### Effective electron mass and band gap for a set of crystals that contain gallium

The effective electron mass and band gap given here for 7 crystals that contain gallium were calculated, with PBE+D3 as the method and GPAW 26.7.0 as the code. Before these calculations, the structures had been relaxed with r2SCAN. Unlike the other columns, the mean atomic mass is simply worked out from the formula.

\begin{tabular}{lrrrr}
\hline
crystal & structure & mean atomic mass (u) & electron mass (mₑ) & band gap (eV) \\
\hline
Al5Ga3As8 & Cm & 58.97 & 0.088 & 1.104 \\
Al5Ga3Sb3As5 & Cm & 67.75 & 0.048 & 0.320 \\
GaPO4 & I-4 & 27.45 & 0.565 & 4.946 \\
Ga4In4As3P5 & Amm2 & 69.86 & 0.047 & 0.571 \\
Al5Ga3Sb2As6 & Cm & 64.82 & 0.075 & 0.732 \\
Al5Ga3Sb7As & P1 & 79.46 & 0.042 & 0.350 \\
Al5Ga3Sb8 & Cm & 82.38 & 0.052 & 0.502 \\
\hline
\end{tabular}

At the top of the range in effective electron mass sits GaPO4 with 0.565 mₑ, and at the bottom Al5Ga3Sb7As with 0.042 mₑ. As a rule, the effective electron mass tends to be larger where the band gap is larger. Against the tendency, the effective electron mass of Ga4In4As3P5 is smaller than that of Al5Ga3Sb3As5 (0.047 mₑ against 0.048 mₑ), even though Ga4In4As3P5 has the larger band gap (0.571 eV against 0.320 eV). The mean effective electron mass is 0.054 mₑ among the 4 crystals that contain antimony and 0.233 mₑ among all others.